This table holds calculated densities for 10 crystals that contain lanthanum. The method was r2SCAN+rVV10, run in the unnamed code. The mean atomic mass is not a calculated result. It follows from the formula.

| crystal | structure | density (g/cm³) | mean atomic mass (u) |
|---|---|---|---|
| SrLaTi2O6 | I-42m | 5.815 | 41.83 |
| SrLaNb2O6 | I-42m | 6.468 | 50.83 |
| La2Zr2O7 | Fd-3m | 6.059 | 52.02 |
| LaGaIn2O6 | R3 | 7.100 | 53.43 |
| LaLuGa2O6 | I-42m | 8.213 | 54.93 |
| LaNiC2 | Amm2 | 6.677 | 55.41 |
| LaNbAlPbO6 | P4_2/mmc | 7.743 | 56.20 |
| Ba2LaTaO6 | Fm-3m | 7.040 | 69.05 |
| La2Ni2Sn | P4/mbm | 7.729 | 102.78 |
| LaInBi | I4_1md | 7.940 | 154.24 |

The mean atomic mass tends to follow the density. It is mostly higher where the density is higher. Check LaLuGa2O6 and Ba2LaTaO6 for yourself. LaLuGa2O6 has the higher density (8.213 g/cm³, against 7.040 g/cm³ for Ba2LaTaO6), yet its mean atomic mass (54.93 u) is lower than that of Ba2LaTaO6 (69.05 u). Ba2LaTaO6 has the heavier atoms, yet it is the less dense of the two. Its atoms take up more room: 16.287 Å³ per atom against 11.106 Å³ for LaLuGa2O6. That accounts for it, since density is mean atomic mass over volume per atom. For LaLuGa2O6, the density is 8.213 g/cm³. No other crystal here reaches that. At the other end stands SrLaTi2O6, with 5.815 g/cm³.

The calculations cover crystals that may not all be makeable. Some exist only on paper.